Calculated minimum direct gap, refractive index and Poisson's ratio for crystals that contain magnesium

The table below lists the minimum direct gap, refractive index and Poisson's ratio of 8 crystals that contain magnesium, all calculated with PBEsol in VASP.

```
crystal	minimum direct gap (eV)	long-wavelength refractive index	Poisson's ratio
MgZn5Se6 (Pmm2)	1.389	2.628	0.319
SrMg2N2 (P4mm)	1.370	2.393	0.326
MgZnMo2O8 (P2)	2.394	2.342	0.364
MgZn2S3 (P3m1)	2.258	2.318	0.332
Mg3HgS4 (P-4m2)	1.772	2.260	0.366
Mg2ZnCdS4 (Pm)	2.000	2.235	0.355
MgHf2O5 (Cmcm)	4.841	1.944	0.318
MgAl4HgO8 (F-43m)	2.433	1.933	0.328
```

The highest Poisson's ratio belongs to Mg3HgS4 (0.366), the lowest to MgHf2O5 (0.318). Within this table, knowing the minimum direct gap doesn't help much in guessing the Poisson's ratio. The 3 crystals that contain sulfur have a mean Poisson's ratio of 0.351, the others one of 0.331. Whether all of these crystals can be made is not something these calculations show. A few exist only on paper.